**Calculated densities of states near the Fermi level for crystals that contain platinum**

For 10 crystals that contain platinum we calculated the densities of states near the Fermi level with r2SCAN in GPAW, and the table collects the results. The geometry of each crystal comes from an earlier relaxation with PBEsol. The mean atomic mass is just the formula's atomic masses averaged, so it is not an output of the calculations.

| crystal | structure | mean atomic mass (u) | DOS within 0.2 eV of the Fermi level (states/eV per atom) |
|---|---|---|---|
| NiPtMo | Imm2 | 117 | 0.63 |
| FeNiPdPt | P4/mmm | 104 | 0.57 |
| ZrPtSiP | P4/nmm | 86 | 0.41 |
| ZnPt | P2_13 | 130 | 0.38 |
| Ni3PtGe4 | R3 | 83 | 0.37 |
| Al2CuPt | P-6m2 | 78 | 0.32 |
| NiPdPt2Si2Ge2 | Pm | 95 | 0.28 |
| NiPdPt2Ge4 | Pm | 106 | 0.26 |
| PtIr3Si3Ge | Pm | 116 | 0.24 |
| Pt2Si | P-62m | 139 | 0.19 |

If you scan the density of states near the Fermi level column, the top value belongs to NiPtMo with 0.63 states/eV per atom and the bottom value to Pt2Si with 0.19 states/eV per atom. If you look for a relation between the density of states near the Fermi level and the mean atomic mass here, you won't find a clear one. A quick split helps here: the 4 crystals that contain silicon come to 0.28 states/eV per atom in mean density of states near the Fermi level, the others to 0.42 states/eV per atom.